**Mean nearest-neighbour distance and density of states near the Fermi level across films with (010) faces**

This entry collects the mean nearest-neighbour distance and density of states near the Fermi level of 20 films with (010) faces. All values come from PBEsol calculations run in VASP.

```json
[
  {"crystal": "ZrTiC2(010)", "crystal structure": "Pmmn", "film": "7.2 Å", "mean nearest-neighbour distance (Å)": 1.94, "DOS within 0.2 eV of the Fermi level (states/eV per atom)": 0.326},
  {"crystal": "Zr2HfTiN2(010)", "crystal structure": "Amm2", "film": "7.6 Å", "mean nearest-neighbour distance (Å)": 2.15, "DOS within 0.2 eV of the Fermi level (states/eV per atom)": 0.894},
  {"crystal": "NbW2MoSi8(010)", "crystal structure": "Cmmm", "film": "7.9 Å", "mean nearest-neighbour distance (Å)": 2.52, "DOS within 0.2 eV of the Fermi level (states/eV per atom)": 0.524},
  {"crystal": "CaSn(010)", "crystal structure": "Cmcm", "film": "22.9 Å", "mean nearest-neighbour distance (Å)": 3.07, "DOS within 0.2 eV of the Fermi level (states/eV per atom)": 0.463},
  {"crystal": "HfCoNiSi2(010)", "crystal structure": "C2/m", "film": "5.5 Å", "mean nearest-neighbour distance (Å)": 2.31, "DOS within 0.2 eV of the Fermi level (states/eV per atom)": 0.963},
  {"crystal": "CuAg2Sn(010)", "crystal structure": "P2_1/m", "film": "6.9 Å", "mean nearest-neighbour distance (Å)": 2.73, "DOS within 0.2 eV of the Fermi level (states/eV per atom)": 0.318},
  {"crystal": "FeMo(010)", "crystal structure": "Cmme", "film": "4.2 Å", "mean nearest-neighbour distance (Å)": 2.41, "DOS within 0.2 eV of the Fermi level (states/eV per atom)": 1.098},
  {"crystal": "AgAu(010)", "crystal structure": "Pmmn", "film": "10.1 Å", "mean nearest-neighbour distance (Å)": 2.84, "DOS within 0.2 eV of the Fermi level (states/eV per atom)": 0.275},
  {"crystal": "Cu2Pt(010)", "crystal structure": "P2_1/m", "film": "5.4 Å", "mean nearest-neighbour distance (Å)": 2.49, "DOS within 0.2 eV of the Fermi level (states/eV per atom)": 0.499},
  {"crystal": "Si4GeC(010)", "crystal structure": "Imm2", "film": "5.4 Å", "mean nearest-neighbour distance (Å)": 2.14, "DOS within 0.2 eV of the Fermi level (states/eV per atom)": 0.442},
  {"crystal": "Fe2Sb3P(010)", "crystal structure": "–", "film": "13 Å, P at the surface", "mean nearest-neighbour distance (Å)": 2.39, "DOS within 0.2 eV of the Fermi level (states/eV per atom)": 0.591},
  {"crystal": "MgIn2(010)", "crystal structure": "C2/m", "film": "4.3 Å", "mean nearest-neighbour distance (Å)": 3.10, "DOS within 0.2 eV of the Fermi level (states/eV per atom)": 0.693},
  {"crystal": "Ni2Pd3PtSi3(010)", "crystal structure": "Amm2", "film": "21.2 Å", "mean nearest-neighbour distance (Å)": 2.35, "DOS within 0.2 eV of the Fermi level (states/eV per atom)": 0.272},
  {"crystal": "Ti5VC6(010)", "crystal structure": "C2/m", "film": "4.5 Å", "mean nearest-neighbour distance (Å)": 2.08, "DOS within 0.2 eV of the Fermi level (states/eV per atom)": 0.499},
  {"crystal": "Fe5Co(010)", "crystal structure": "Cmmm", "film": "12.0 Å", "mean nearest-neighbour distance (Å)": 2.41, "DOS within 0.2 eV of the Fermi level (states/eV per atom)": 0.819},
  {"crystal": "GaNi2As(010)", "crystal structure": "Pmc2_1", "film": "5.7 Å", "mean nearest-neighbour distance (Å)": 2.28, "DOS within 0.2 eV of the Fermi level (states/eV per atom)": 0.588},
  {"crystal": "NbW(010)", "crystal structure": "Cmmm", "film": "4.5 Å", "mean nearest-neighbour distance (Å)": 2.65, "DOS within 0.2 eV of the Fermi level (states/eV per atom)": 1.202},
  {"crystal": "TiTaMo2(010)", "crystal structure": "Imm2", "film": "6.7 Å", "mean nearest-neighbour distance (Å)": 2.65, "DOS within 0.2 eV of the Fermi level (states/eV per atom)": 1.230},
  {"crystal": "PdPtSi2(010)", "crystal structure": "P2_1/m", "film": "3.6 Å", "mean nearest-neighbour distance (Å)": 2.41, "DOS within 0.2 eV of the Fermi level (states/eV per atom)": 0.628},
  {"crystal": "CuF2(010)", "crystal structure": "P2_1/c", "film": "9.3 Å", "mean nearest-neighbour distance (Å)": 1.91, "DOS within 0.2 eV of the Fermi level (states/eV per atom)": 0.891}
]
```

The density of states near the Fermi level and the mean nearest-neighbour distance show no clear relation in this table. The highest density of states near the Fermi level in the set belongs to TiTaMo2(010) (1.230 states/eV per atom), and the lowest belongs to Ni2Pd3PtSi3(010) (0.272 states/eV per atom).